# Crystals that contain cadmium: longitudinal speed of sound, band gap and Debye temperature

The table lists the longitudinal speed of sound, band gap and Debye temperature of 16 crystals that contain cadmium. All values were calculated with r2SCAN in the unnamed code.

```
crystal       structure  longitudinal speed of sound (km/s)  band gap (eV)  elastic Debye temperature (K)
CdPbS2             C2/m                                3.89            1.0                         237.57
TaGaCd2As4         Pmm2                                3.73            0.2                         194.01
MgCdHgSe3          P3m1                                3.54            0.7                         181.47
ZnCd3Te2S2         Cmm2                                3.76            1.0                         200.02
ZrCdN2             P3m1                                6.07            1.7                         410.04
ZnCd3Te2Se2        Fmm2                                3.55            1.0                         186.70
Mg2CdO3          P2_1/m                                7.10            2.6                         608.70
CdCu2SnTe4         Aem2                                3.37            0.0                         176.85
Cd3SeS2           P-3m1                                4.50            0.3                         290.69
Cd3Pd        Cu3Au type                                3.62            0.0                         207.70
ZnCd3Te2SeS          Cm                                3.65            1.0                         192.55
ZrCdO3              R3c                                6.51            3.2                         473.32
Cd5PbS6            C2/m                                4.39            0.8                         279.77
HgCdSe2              Cm                                3.22            0.2                         158.43
MgCdS2            P-3m1                                5.25            1.9                         327.45
CdP4             P2_1/c                                5.32            0.6                         353.31
```

MgCdS2 and CdP4 are almost equal in longitudinal speed of sound. They are far apart in band gap: 1.9 eV against 0.6 eV. Their values of longitudinal speed of sound are 5.25 km/s and 5.32 km/s. In this table, longitudinal speed of sound and band gap mostly rise together. A few crystals may depart from this. Cd3SeS2 and ZnCd3Te2Se2 run against this trend. Cd3SeS2 has the higher longitudinal speed of sound (4.50 km/s against 3.55 km/s). Yet its band gap is smaller, at 0.3 eV against 1.0 eV. The 3 crystals that contain magnesium have a mean band gap of 1.7 eV. For the others, the mean is 0.8 eV.